In this table you will find 12 point defects in crystals that contain vanadium. I computed their maximum atomic spin moment and density of states near the Fermi level with r2SCAN, running the unnamed code. I should add that the structures themselves were relaxed earlier with PBE+D3(BJ), not with the method used for these values.

| crystal | crystal structure | defect | max. spin moment of an atom (μB) | DOS within 0.4 eV of the Fermi level (states/eV per atom) |
|---|---|---|---|---|
| ZrVS4 | P-6m2 | Cl-doped, +1% biaxial strain in the (0001) plane, cell of 24 atoms | 1.08 | 0.310 |
| VGaTe4 | P2/m | Te vacancy (next to 2 Ga and 1 V), cell of 23 atoms | 1.70 | 0.405 |
| VSnS4 | P2/m | Sb-doped, cell of 24 atoms | 1.17 | 0.412 |
| VMoTe2S2 | P3m1 | Te vacancy (next to 3 Mo), cell of 23 atoms | 0.85 | 0.304 |
| ScVSe2S2 | P3m1 | Br-doped, cell of 24 atoms | 1.12 | 0.361 |
| VWS4 | P-6m2 | Sb-doped, cell of 24 atoms | 0.89 | 0.305 |
| VBiP2Br2 | Pm | Br vacancy (2-fold site), cell of 23 atoms | 1.24 | 0.366 |
| V2TeSeS2 | P3m1 | 8.33% In | 1.57 | 0.393 |
| VSe2 | CdI2 type | Sb-doped, +1.5% biaxial strain in the (0001) plane, cell of 24 atoms | 1.35 | 0.519 |
| VWSeS3 | P3m1 | Te-doped, cell of 24 atoms | 0.86 | 0.147 |
| VWO4 | P-6m2 | As-doped, cell of 24 atoms | 0.62 | 0.283 |
| V2W2Te3S5 | Cm | S vacancy (site 2 of 5), cell of 23 atoms | 0.76 | 0.388 |

- Where the density of states near the Fermi level is higher, the maximum atomic spin moment is mostly larger as well.
- I would point to the S vacancy in V2W2Te3S5 and Cl-doped ZrVS4 as a case that goes against this. Although the S vacancy in V2W2Te3S5 has the higher density of states near the Fermi level (0.388 states/eV per atom, compared with 0.310 states/eV per atom), its maximum atomic spin moment (0.76 μB) is smaller than that of Cl-doped ZrVS4 (1.08 μB).
- Likewise, Sb-doped VSnS4 has a higher density of states near the Fermi level than V2TeSeS2 with 8.33% In, at 0.412 states/eV per atom compared with 0.393 states/eV per atom, while its maximum atomic spin moment, 1.17 μB, is smaller than that of V2TeSeS2 with 8.33% In, which is 1.57 μB.
- A near match in density of states near the Fermi level, 0.405 states/eV per atom for the Te vacancy in VGaTe4 and 0.412 states/eV per atom for Sb-doped VSnS4, does not carry over to the maximum atomic spin moment, which is 1.70 μB and 1.17 μB.
- The density of states near the Fermi level ranges from 0.147 states/eV per atom for Te-doped VWSeS3 up to 0.519 states/eV per atom for Sb-doped VSe2.
- Among the 4 crystals that contain tungsten, the density of states near the Fermi level averages 0.281 states/eV per atom. Among the others it averages 0.384 states/eV per atom.